The table lists the density, shear modulus and bulk modulus of 11 crystals of space group R3m that contain iodine, calculated with PBEsol in VASP 6.6.1. The mean atomic mass is given by the composition and needs no calculation.

| crystal | mean atomic mass (u) | density (g/cm³) | shear modulus (GPa) | bulk modulus (GPa) |
|---|---|---|---|---|
| K2IBrO6 | 38.1 | 3.73 | 15.06 | 22.37 |
| CuAuI2 | 128.6 | 7.32 | 9.62 | 45.53 |
| Cd2AsI | 106.7 | 5.42 | 7.56 | 26.46 |
| RbIO3 | 52.1 | 4.84 | 18.24 | 27.60 |
| Zn2PI | 72.2 | 4.77 | 13.27 | 32.00 |
| AgAuI2 | 139.7 | 7.06 | 6.87 | 39.94 |
| AgBiPI | 118.7 | 7.67 | 12.37 | 54.48 |
| LiAuI2 | 114.4 | 5.96 | 5.97 | 24.94 |
| Zn2AsI | 83.1 | 5.16 | 13.10 | 30.36 |
| BaSrIN | 91.5 | 5.33 | 21.95 | 42.55 |
| Rb2IBrO6 | 47.4 | 4.41 | 15.33 | 22.55 |

The values of shear modulus span from 21.95 GPa for BaSrIN down to 5.97 GPa for LiAuI2. A higher mean atomic mass mostly goes with a lower shear modulus in this table. An exception appears when BaSrIN is compared with K2IBrO6. With a mean atomic mass of 91.5 u against 38.1 u, BaSrIN has the higher mean atomic mass, while its shear modulus (21.95 GPa) is higher than that of K2IBrO6 (15.06 GPa). The 3 crystals that contain gold have a mean shear modulus of 7.49 GPa. The others have a mean shear modulus of 14.61 GPa.